**Calculated substitution energy and density of states near the Fermi level of point defects in crystals that contain antimony**

For 10 point defects in crystals that contain antimony I computed the substitution energy and density of states near the Fermi level with r2SCAN. The calculations were carried out in VASP 6.6.1, and the table summarizes the results.

```
crystal,crystal structure,defect,substitution energy (eV),DOS within 0.4 eV of the Fermi level (states/eV per atom)
SrZn2Sb2,P-3m1,"Se-doped, cell of 30 atoms",-0.533,0.118
In3Sb2P,P3m1,"Te-doped, cell of 24 atoms",0.008,0.120
Ga2SbAs,R3m,"Si-doped, cell of 28 atoms",1.166,0.124
AlIn3B2Sb6,C222,"Sn-doped, cell of 24 atoms",0.550,0.155
LiMgSb,half-Heusler,"Bi-doped, cell of 24 atoms",0.380,0.168
Sb,R-3m,"Te-doped, cell of 32 atoms",0.379,0.223
ZrHfSbAs,P6_3mc,"Nb-doped, cell of 32 atoms",1.564,0.296
Cu3SbTe4,I-42m,"Zn-doped, cell of 32 atoms",-0.498,0.358
GeSb2Te4,R-3m,"Li-doped, cell of 28 atoms",-1.423,0.413
CaHgGeSb2,P-6m2,"Sc-doped, cell of 30 atoms",0.117,0.431
```

I see no systematic connection between the density of states near the Fermi level and the substitution energy in these data. Of the crystals in the table, Nb-doped ZrHfSbAs has the highest substitution energy, 1.564 eV, and Li-doped GeSb2Te4 has the lowest, −1.423 eV. All defects are neutral, and their energies refer to atoms exchanged with the pure elements.